**Crystals of space group Pm that contain nitrogen and their calculated minimum optical phonon frequency, band gap and mean nearest-neighbour distance**

For 8 crystals of space group Pm that contain nitrogen, the minimum optical phonon frequency, band gap and mean nearest-neighbour distance given below were calculated at the PBE level using VASP 6.6.1.

```
crystal    min. optical phonon at Γ (cm⁻¹)  band gap (eV)  mean nearest-neighbour distance (Å)
Sc3GaN4                                 96            1.2                               2.0796
Ga3InN4                                102            0.8                               1.9855
Al7GaN8                                140            3.7                               1.9049
AlGa2BiN4                               83            0.0                               1.9793
Al3InP2N2                               82            0.0                               2.0486
In4As2PN                                44            0.0                               2.4158
GaIn3As3N                               45            0.0                               2.3499
AlGa2AsN4                               97            0.0                               1.9353
```

The largest mean nearest-neighbour distance in the table belongs to In4As2PN (2.4158 Å). The smallest belongs to Al7GaN8 (1.9049 Å). In general, the minimum optical phonon frequency is lower where the mean nearest-neighbour distance is larger, although the trend is not strict. Sc3GaN4 and AlGa2BiN4 run against this tendency. The mean nearest-neighbour distance of Sc3GaN4 is larger (2.0796 Å against 1.9793 Å), yet its minimum optical phonon frequency is higher (96 cm⁻¹ against 83 cm⁻¹).